For 9 crystals of space group I4/mmm that contain phosphorus, the table shows density, formation energy and lattice parameter a. These are results of PET-MAD-S 1.6 calculations run in UPET. Mean atomic mass is taken from the formula rather than calculated.

| crystal | density (g/cm³) | mean atomic mass (u) | formation energy (eV/atom) | a (Å) |
|---|---|---|---|---|
| TaNb2P3 | 7.7 | 76.61 | −0.63 | 3.54 |
| Pb4P | 9.9 | 171.95 | 0.12 | 3.62 |
| In3AsP2 | 6.2 | 80.22 | −0.11 | 3.93 |
| BaRh2P2 | 6.7 | 81.02 | −1.11 | 3.96 |
| BaZn2P2 | 5.2 | 66.01 | −0.85 | 3.99 |
| LaRu2P2 | 7.4 | 80.60 | −1.18 | 4.01 |
| Sr2ZnP2 | 3.4 | 60.51 | −1.06 | 4.40 |
| Lu2Sc2AsP3 | 6.2 | 75.96 | −1.74 | 5.46 |
| Lu2Sc2As3P | 6.8 | 86.95 | −1.67 | 5.54 |

Crystals with a larger lattice parameter a mostly have a lower formation energy. Pb4P and TaNb2P3 are an exception. The lattice parameter a of Pb4P, 3.62 Å, exceeds that of TaNb2P3, 3.54 Å, yet the formation energy of Pb4P is higher: 0.12 eV/atom against −0.63 eV/atom. The 3 crystals that contain arsenic have a mean lattice parameter a of 4.98 Å. The others average 3.92 Å. The lattice parameter a hardly differs between In3AsP2 and BaRh2P2, 3.93 Å and 3.96 Å. Their formation energy does: −0.11 eV/atom and −1.11 eV/atom. At the top of the range in lattice parameter a stands Lu2Sc2As3P, with 5.54 Å. At the bottom stands TaNb2P3, with 3.54 Å.